For 11 crystals that contain tin, densities were calculated with PBEsol using VASP. The results are listed below. The mean atomic mass column is derived from the formula and was not calculated.

| crystal | mean atomic mass (u) | density (g/cm³) |
|---|---|---|
| ZnSnP2 (I-42d) | 61.51 | 4.6 |
| Ge7Sn (Amm2) | 78.39 | 5.4 |
| CoSn3 (Cu3Au type) | 103.77 | 8.1 |
| SnH2 (P2_1) | 40.24 | 4.5 |
| TlSn (P4/mmm) | 161.54 | 9.8 |
| Cu3Sn (Fm-3m) | 77.34 | 9.2 |
| SnPb3Se4 (Cmmm) | 132.02 | 7.9 |
| Zn5Ru4Sn7 (P1) | 97.63 | 8.7 |
| Ge2Sn (antifluorite) | 87.99 | 5.9 |
| Pt3Sn (Cu3Au type) | 175.99 | 18.2 |
| LiSnBr3 (cubic perovskite) | 73.07 | 3.2 |

At the top of the density range is Pt3Sn with 18.2 g/cm³. At the bottom is LiSnBr3 with 3.2 g/cm³. The table shows a tendency for density to be higher where mean atomic mass is higher. Compare SnPb3Se4 and Cu3Sn: SnPb3Se4 has the higher mean atomic mass (132.02 u, 77.34 u), yet its density of 7.9 g/cm³ is lower than that of Cu3Sn, 9.2 g/cm³. The lower density of SnPb3Se4 comes from looser packing, not from lighter atoms. Its volume per atom is 27.9 Å³, compared with 13.9 Å³ for Cu3Sn, while its atoms are the heavier ones.